Films that contain oxygen: electron affinity and band gap

The table holds calculated electron affinity and band gap for 6 films that contain oxygen. All runs used rVV10 in VASP. The crystal structures were relaxed beforehand with PBE.

| crystal | crystal structure | film | electron affinity (eV) | band gap (eV) |
|---|---|---|---|---|
| HfO2(100) | P4_2/nmc | 3.6 Å | 2.5 | 3.79 |
| LuScO3(001) | – | 12 Å, O at the surface | 2.5 | 3.73 |
| LaCuSeO(100) | P4/nmm | 6.1 Å | 2.6 | 0.85 |
| Na2TaNbO6(11-20) | R-3 | 11.1 Å | 3.8 | 2.80 |
| Lu2Sc2SeO5(001) | – | 12 Å, Se at the surface | 4.5 | 0.47 |
| TiO2(100) | – | 14 Å, O at the surface | 5.6 | 2.18 |

Where the electron affinity is larger, the band gap is usually smaller. I note an exception in Na2TaNbO6(11-20) and LaCuSeO(100). The electron affinity is 3.8 eV for Na2TaNbO6(11-20) and 2.6 eV for LaCuSeO(100), and the band gap is 2.80 eV and 0.85 eV, so the band gap of Na2TaNbO6(11-20) is larger.